**Scandium vacancies: calculated gap between filled and empty levels and defect formation energy**

We calculate the gap between filled and empty levels and defect formation energy of 10 scandium vacancies with r2SCAN, using VASP 6.6.1, and collect the results in the table below.

<table>
<tr><th>crystal</th><th>crystal structure</th><th>defect</th><th>gap between filled and empty levels (eV)</th><th>defect formation energy (eV)</th></tr>
<tr><td>Y2Sc4O9</td><td>R3</td><td>Sc vacancy (5-fold site), cell of 59 atoms</td><td>0.756</td><td>12.1</td></tr>
<tr><td>ScGaN2</td><td>P3m1</td><td>Sc vacancy, cell of 35 atoms</td><td>0.656</td><td>10.1</td></tr>
<tr><td>Sc2AlGaO6</td><td>Cm</td><td>Sc vacancy (6-fold site), cell of 29 atoms</td><td>0.630</td><td>12.0</td></tr>
<tr><td>Sc3GaO6</td><td>R-3</td><td>Sc vacancy (site 2 of 2), cell of 39 atoms</td><td>0.611</td><td>13.0</td></tr>
<tr><td>ScAl2InN4</td><td>P3m1</td><td>Sc vacancy, cell of 31 atoms</td><td>0.145</td><td>9.7</td></tr>
<tr><td>LaSc2S4I</td><td>P4/mmm</td><td>Sc vacancy, cell of 31 atoms</td><td>0.000</td><td>8.2</td></tr>
<tr><td>Sc3AlGaN5</td><td>Cm</td><td>Sc vacancy (site 2 of 3), cell of 29 atoms</td><td>0.000</td><td>9.6</td></tr>
<tr><td>ScNiSb</td><td>half-Heusler</td><td>Sc vacancy, cell of 23 atoms</td><td>0.000</td><td>4.0</td></tr>
<tr><td>ScZrAgSe4</td><td>Imma</td><td>Sc vacancy, cell of 27 atoms</td><td>0.000</td><td>7.2</td></tr>
<tr><td>YSc4N5</td><td>C2/m</td><td>Sc vacancy (site 2 of 2), cell of 49 atoms</td><td>0.000</td><td>9.9</td></tr>
</table>

Averaged over the 3 crystals that contain oxygen, the gap between filled and empty levels comes to 0.666 eV. The other crystals give a mean of 0.114 eV. Sort the table by defect formation energy, and the gap between filled and empty levels mostly increases along with it. Compare the Sc vacancy in Sc3GaO6 and the Sc vacancy in ScGaN2: the defect formation energy is 13.0 eV for the Sc vacancy in Sc3GaO6 and 10.1 eV for the Sc vacancy in ScGaN2, while the gap between filled and empty levels is 0.611 eV and 0.656 eV. So the Sc vacancy in Sc3GaO6 has the higher defect formation energy but a smaller gap between filled and empty levels.